Table of mean nearest-neighbour distance, electron affinity and ionisation energy for sheets that contain sulfur

The table lists 10 sheets that contain sulfur with their mean nearest-neighbour distance, electron affinity and ionisation energy. All values were calculated with PBE+D3(BJ) in GPAW.

```json
[
  {"crystal": "PtS2", "form": "turned 180°, S over S", "mean nearest-neighbour distance (Å)": 2.3919, "electron affinity (eV)": 4.702, "ionisation energy (eV)": 6.050},
  {"crystal": "Zr2Hf3S10", "form": "2 layers", "mean nearest-neighbour distance (Å)": 2.5463, "electron affinity (eV)": 5.309, "ionisation energy (eV)": 6.346},
  {"crystal": "GaInS2", "form": "4 layers", "mean nearest-neighbour distance (Å)": 2.4460, "electron affinity (eV)": 4.473, "ionisation energy (eV)": 5.730},
  {"crystal": "Ti2SeS3", "form": "single layer", "mean nearest-neighbour distance (Å)": 2.4255, "electron affinity (eV)": 5.852, "ionisation energy (eV)": 6.253},
  {"crystal": "MnS2", "form": "single layer", "mean nearest-neighbour distance (Å)": 2.2213, "electron affinity (eV)": 5.078, "ionisation energy (eV)": 5.820},
  {"crystal": "GaInSeS", "form": "parallel, Se over a hollow", "mean nearest-neighbour distance (Å)": 2.5130, "electron affinity (eV)": 4.664, "ionisation energy (eV)": 5.843},
  {"crystal": "GeS2", "form": "3 layers", "mean nearest-neighbour distance (Å)": 2.2529, "electron affinity (eV)": 4.460, "ionisation energy (eV)": 5.626},
  {"crystal": "MoS2", "form": "4 layers", "mean nearest-neighbour distance (Å)": 2.4002, "electron affinity (eV)": 4.364, "ionisation energy (eV)": 5.272},
  {"crystal": "In2SeS", "form": "3 layers", "mean nearest-neighbour distance (Å)": 2.5929, "electron affinity (eV)": 3.989, "ionisation energy (eV)": 5.585},
  {"crystal": "MoTeS", "form": "single layer", "mean nearest-neighbour distance (Å)": 2.5025, "electron affinity (eV)": 3.895, "ionisation energy (eV)": 5.118}
]
```

In this table, the electron affinity and the mean nearest-neighbour distance show no clear relation. At the top of the range lies In2SeS, with a mean nearest-neighbour distance of 2.5929 Å. At the bottom lies MnS2, with 2.2213 Å.